### Results for crystals that contain oxygen: minimum optical phonon frequency and mean nearest-neighbour distance

Here we turn to 9 crystals that contain oxygen. Their minimum optical phonon frequency and mean nearest-neighbour distance, as listed in the table, come from calculations with r2SCAN performed in the unnamed plane-wave code.

| crystal | min. optical phonon at Γ (cm⁻¹) | mean nearest-neighbour distance (Å) |
|---|---|---|
| KLaTiO4 (P4/nmm) | 61 | 2.119 |
| NbBO4 (I4_1/amd) | 150 | 1.564 |
| ScAlO3 (R-3) | 237 | 1.918 |
| P2SeO2 (I4/mmm) | -454 | 2.195 |
| YScO3 (Cm) | 57 | 2.101 |
| NaNbO3 (P4mm) | 35 | 2.028 |
| Mg2TiO4 (spinel) | 210 | 1.908 |
| HfSn3O8 (P-42m) | -166 | 2.017 |
| MgO (P6_3/mmc) | 298 | 2.012 |

Crystals with a higher minimum optical phonon frequency tend to have a smaller mean nearest-neighbour distance. Counter to this trend, the minimum optical phonon frequency of KLaTiO4 (61 cm⁻¹) is higher than that of HfSn3O8 (-166 cm⁻¹), and yet the mean nearest-neighbour distance of KLaTiO4 (2.119 Å) is larger than that of HfSn3O8 (2.017 Å). A further exception is provided by MgO and NbBO4. Although MgO has the higher minimum optical phonon frequency (298 cm⁻¹ against 150 cm⁻¹), its mean nearest-neighbour distance is larger than that of NbBO4 (2.012 Å against 1.564 Å). At the upper end of the mean nearest-neighbour distance values stands P2SeO2 with 2.195 Å. The lower end is held by NbBO4, with 1.564 Å. Negative values in this table are the conventional way of reporting imaginary phonon frequencies. Wherever one appears, the structure in this form is not stable.